## Maximum atomic spin moment and band gap calculated for crystals that contain manganese

This table reports the maximum atomic spin moment and band gap of 16 crystals that contain manganese, calculated with r2SCAN using GPAW. All crystal structures were relaxed beforehand with rev-vdW-DF2. The mean atomic mass is not a calculated result but follows directly from the chemical formula.

| crystal | max. spin moment of an atom (μB) | mean atomic mass (u) | band gap (eV) |
|---|---|---|---|
| MnSeS (P2/m) | 3.1 | 55.3 | 0.0 |
| Mn2TeSeS2 (Pm) | 3.2 | 63.4 | 0.0 |
| MnCrP2S6 (C2) | 4.1 | 36.1 | 0.0 |
| MnCl3 (R-3) | 3.8 | 40.3 | 0.0 |
| Mn2AsPS6 (Cm) | 3.8 | 40.8 | 0.0 |
| MnFeSe2 (P-4m2) | 2.5 | 67.2 | 0.0 |
| MnTe2 (CdI2 type) | 3.5 | 103.4 | 0.0 |
| MnTe2 (P6_3/mmc) | 3.4 | 103.4 | 0.0 |
| MnTe2 (Pa-3) | 3.7 | 103.4 | 0.0 |
| Sc2MnGeTe5 (P3m1) | 4.3 | 95.1 | 0.4 |
| TiMnIr2Br12 (C2) | 4.3 | 90.4 | 0.7 |
| MnGeBi2Te5 (P3m1) | 4.3 | 131.5 | 0.7 |
| MnPS3 (C2/m) | 4.3 | 36.4 | 1.7 |
| MnSnCl6 (R3) | 4.4 | 48.3 | 1.8 |
| MnI2 (CdI2 type) | 4.4 | 102.9 | 1.9 |
| MnCl2 (C2/m) | 4.4 | 41.9 | 3.0 |

On average, crystals that contain selenium (3 of them) show a maximum atomic spin moment of 2.9 μB, and the others one of 4.1 μB. Crystals with a larger maximum atomic spin moment tend to have a larger band gap as well.